This table holds calculated values of the maximum gap near the Fermi level, defect formation energy and maximum shift of a host atom for 15 point defects in crystals that contain gallium, obtained with PBEsol in VASP 6.6.1.

```
crystal     crystal structure                                               defect  max. gap near the Fermi level (eV)  defect formation energy (eV)  max. shift of a host atom (Å)
GaBP2                     R3m                    P-on-B antisite, cell of 28 atoms                               0.379                           1.3                           0.38
Sc2GaIn2N5                R3m            N vacancy (site 3 of 5), cell of 29 atoms                               1.253                           2.9                           0.10
AlGaIn2P4                P3m1    Al-on-In antisite (site 1 of 2), cell of 32 atoms                               0.855                          −0.8                           0.14
BaSrGa4Te8                 C2           Te vacancy (site 2 of 4), cell of 27 atoms                               0.364                           1.8                           0.41
Sr3GaP3                  Cmce           Sr vacancy (7-fold site), cell of 27 atoms                               0.880                           4.5                           0.97
MgGa2O4                  Imma                  Ga-on-Mg antisite, cell of 28 atoms                               2.421                           3.4                           0.06
GaAlAs2                    Cm           Al vacancy (site 2 of 3), cell of 23 atoms                               0.583                           3.6                           0.19
Ga3AsP2                 P-4m2                   P-on-As antisite, cell of 24 atoms                               1.318                          −0.2                           0.07
GaN                  wurtzite                     F interstitial, cell of 37 atoms                               1.989                           1.2                           0.12
AlGa2As3                 Imm2                     O interstitial, cell of 31 atoms                               0.953                          −1.7                           0.48
Ga2AsP                    R3m                         As vacancy, cell of 27 atoms                               0.957                           3.1                           0.49
AlGa5As4P2                 Pm     P-on-As antisite (site 3 of 4), cell of 24 atoms                               0.972                          −0.2                           0.07
AlGa2In2P5                 Cm  P vacancy (next to 2 Ga and 2 In), cell of 29 atoms                               0.963                           2.7                           0.48
AlGa2InP4                  Cm                  In-on-Al antisite, cell of 32 atoms                               1.010                           0.9                           0.14
Al5GaP6                    Pm                     P interstitial, cell of 25 atoms                               0.255                           3.3                           0.84
```

The maximum shift of a host atom ranges from 0.06 Å for the Ga-on-Mg antisite in MgGa2O4 to 0.97 Å for the Sr vacancy in Sr3GaP3. On the whole, the maximum shift of a host atom falls as the maximum gap near the Fermi level rises, with some exceptions. An exception is the Sr vacancy in Sr3GaP3: its maximum gap near the Fermi level of 0.880 eV is larger than that of the Te vacancy in BaSrGa4Te8 (0.364 eV), while its maximum shift of a host atom of 0.97 Å is larger than that of the Te vacancy in BaSrGa4Te8 (0.41 Å). The maximum gap near the Fermi level hardly separates the As vacancy in Ga2AsP (0.957 eV) from the P-on-As antisite in AlGa5As4P2 (0.972 eV), yet their maximum shift of a host atom does: 0.49 Å against 0.07 Å. Each defect is neutral, and its energy counts the atoms it adds or removes against the pure elements.